# Effective electron mass and minimum direct gap of single layers

The data set covers 9 single layers. For each of them it gives the effective electron mass and minimum direct gap, calculated with PBEsol using VASP. Before these calculations, the crystal structures had been relaxed with PBE.

```
crystal    electron mass (mₑ)  minimum direct gap (eV)
GaTe                    0.267                    1.323
Sn3Se5S                 0.328                    1.139
Zr3Se5S                 0.378                    1.155
GaS                     0.319                    2.232
InGeSbTe4               0.235                    0.716
BiSbTe2Se               0.090                    1.006
ZrSn3S8                 0.361                    1.146
GaSe                    0.247                    1.805
ScGeSbTe4               0.437                    0.728
```

Of all entries, GaS has the largest minimum direct gap (2.232 eV) and InGeSbTe4 the smallest (0.716 eV). In this table, minimum direct gap and effective electron mass show no clear relation. For the crystals that contain gallium, 3 in number, the mean minimum direct gap is 1.787 eV. The rest come to 0.982 eV.